The table lists elastic constant C44, volume per atom and Young's modulus for 17 crystals that contain platinum. All values were calculated with SevenNet-0 in SevenNet.

```
crystal      structure  C44 (GPa)  volume per atom (Å³)  Young's modulus (GPa)
NiCuPt2          P-6m2         47                 13.87                 152.02
Fe2Ni9Pt         P-3m1         51                 11.35                 163.42
PtPb2             P31m          5                 27.33                  21.85
Co2Ni3Pt3         P4mm         76                 12.81                 126.52
MnNi6Pt          Fm-3m         80                 11.64                 154.10
NaMgPt4            P-6         21                 16.11                  85.41
Co2NiPt         I4/mmm         77                 12.19                 146.43
FeNi3Pd3Pt       P-4m2         68                 13.44                  86.69
FeNi2Pt           R-3m         53                 12.45                 181.37
GaNiPt6         P4/mmm         66                 14.95                 126.85
Al6CoPt3          P3m1         29                 15.67                  92.97
SrPt6B2         P6/mmm         14                 17.29                  88.81
TaPt4             I4/m         61                 16.00                 115.38
ThPt3       Cu3Au type         37                 19.07                 105.38
CoNiPt            P3m1         68                 12.72                 206.46
Fe5CoCuPt       P4/mmm         72                 12.36                  75.36
HfCoPtSi2        I-4m2         38                 14.78                 105.50
```

- Sorted by volume per atom, the crystals show a mostly falling elastic constant C44. A crystal with a larger volume per atom usually has a lower elastic constant C44.
- Co2Ni3Pt3 does not follow this. Its volume per atom is larger than that of Fe2Ni9Pt, 12.81 Å³ against 11.35 Å³. Yet its elastic constant C44 is higher: 76 GPa against 51 GPa.
- A further exception follows. FeNi3Pd3Pt has a larger volume per atom than FeNi2Pt (13.44 Å³ against 12.45 Å³). Its elastic constant C44 is higher (68 GPa against 53 GPa).
- The mean elastic constant C44 is 65 GPa for the 9 crystals that contain nickel. It is 35 GPa for the rest.
- For NaMgPt4 and TaPt4, the volume per atom is close: 16.11 Å³ and 16.00 Å³. The elastic constant C44, however, is 21 GPa for NaMgPt4 and 61 GPa for TaPt4.

These calculations do not show whether all of these crystals can be made. Some exist only on paper.